Values of elastic constant C44, elastic constant C11 and Poisson's ratio for crystals of space group P4/nmm that contain molybdenum

For each of 8 crystals of space group P4/nmm that contain molybdenum, the table gives the elastic constant C44, elastic constant C11 and Poisson's ratio as calculated with PET-OMAD-S in UPET.

```
crystal  C44 (GPa)  C11 (GPa)  Poisson's ratio
AgMo          47.2     237.91             0.37
TaMo          60.4     345.11             0.36
WMo           99.2     436.73             0.33
MoSiAs        85.6     198.44             0.32
TiMo2N        98.2     388.55             0.31
TaMoN        143.1     481.82             0.28
WMoO6         49.1     299.84             0.26
MoO3          40.0     272.03             0.24
```

The elastic constant C11 is highest for TaMoN and lowest for MoSiAs, at 481.82 GPa and 198.44 GPa respectively. The table shows a broad positive relation between elastic constant C44 and elastic constant C11: a higher elastic constant C44 usually accompanies a higher elastic constant C11. A deviation: MoSiAs has elastic constant C44 85.6 GPa and elastic constant C11 198.44 GPa, while WMoO6 has elastic constant C44 49.1 GPa and elastic constant C11 299.84 GPa. Although the elastic constant C44 of MoSiAs is higher, its elastic constant C11 is lower.